## Gold-doped crystals: substitution energy, change in volume per atom and distance to the site's neighbours

Calculations with r2SCAN+rVV10 in the unnamed code gave the substitution energy, change in volume per atom and distance to the site's neighbours of 13 gold-doped crystals, which are collected in the table.

```
crystal     crystal structure                      defect  substitution energy (eV)  change in volume (%)  mean distance to neighbours (Å)
SnS2                CdI2 type  Au-doped, cell of 27 atoms                     2.367                  -1.9                            2.525
InCuSe2                 I-42d  Au-doped, cell of 32 atoms                     1.971                  -1.1                            2.565
Sb2S3                    Pnma  Au-doped, cell of 40 atoms                     1.873                   0.2                            2.513
Co5NiS8                 F-43m  Au-doped, cell of 56 atoms                     1.341                   1.5                            2.340
Ru                        hcp  Au-doped, cell of 36 atoms                     1.190                   0.7                            2.721
PtMo3                   Pm-3n  Au-doped, cell of 32 atoms                     1.095                   0.3                            2.797
Cu2ZnSnSe4              I-42m  Au-doped, cell of 32 atoms                     0.912                   1.5                            2.565
ThOs2Si2               I4/mmm  Au-doped, cell of 25 atoms                     0.752                   0.6                            2.531
VPt3                   I4/mmm  Au-doped, cell of 32 atoms                     0.484                   0.5                            2.771
NiCu                   P4/mmm  Au-doped, cell of 32 atoms                     0.269                   1.9                            2.551
Fe                        fcc  Au-doped, cell of 27 atoms                     0.237                   1.8                            2.622
InPd3                  I4/mmm  Au-doped, cell of 32 atoms                     0.080                   0.5                            2.841
Ag                        fcc  Au-doped, cell of 27 atoms                    -0.242                   0.0                            2.886
```

The data indicate that a lower substitution energy is usually found alongside a larger distance to the site's neighbours. One departure from this concerns Au-doped Ru and Au-doped NiCu. Although the distance to the site's neighbours of Au-doped Ru is larger, at 2.721 Å against 2.551 Å, its substitution energy is higher, at 1.190 eV against 0.269 eV. The mean distance to the site's neighbours is 2.459 Å among the 3 crystals that contain sulfur and 2.685 Å among the remainder. The largest distance to the site's neighbours in the table is that of Au-doped Ag, at 2.886 Å, and the smallest is that of Au-doped Co5NiS8, at 2.340 Å.

Defect energies are for neutral defects, with atoms exchanged against the pure elements.